The table below lists the minimum direct gap, ionisation energy and mean nearest-neighbour distance of 9 films with (11-20) faces that contain arsenic, calculated with PBE in VASP 6.6.1.

```
crystal             crystal structure    film  minimum direct gap (eV)  ionisation energy (eV)  mean nearest-neighbour distance (Å)
Al4GaAs5(11-20)                   R3m   4.1 Å                     2.00                     5.5                               2.4177
Al3Ga2As5(11-20)                  R3m   8.1 Å                     1.51                     5.2                               2.4627
Al5AsP4(11-20)                    R3m   7.9 Å                     1.48                     5.7                               2.3580
Al2SbAs(11-20)                    R3m  12.7 Å                     1.18                     4.9                               2.5266
In5SbAsP3(11-20)                  R3m   8.7 Å                     0.94                     5.0                               2.6099
GaInAs2(11-20)                    R3m   6.3 Å                     0.75                     5.0                               2.5284
Ga5As4P(11-20)                    R3m   6.0 Å                     0.64                     5.1                               2.4443
Al2In3SbAs4(11-20)                R3m   6.5 Å                     0.44                     5.0                               2.5801
Ga5SbAs2P2(11-20)                 R3m   6.1 Å                     0.42                     5.1                               2.4348
```

There was a general trend in the table for the ionisation energy to be lower when the mean nearest-neighbour distance was larger. The trend did not hold for In5SbAsP3(11-20) and Al2SbAs(11-20): In5SbAsP3(11-20) had the larger mean nearest-neighbour distance (2.6099 Å, against 2.5266 Å for Al2SbAs(11-20)), but its ionisation energy, 5.0 eV, was higher than that of Al2SbAs(11-20), 4.9 eV. The ionisation energy ranged from 4.9 eV for Al2SbAs(11-20) to 5.7 eV for Al5AsP4(11-20).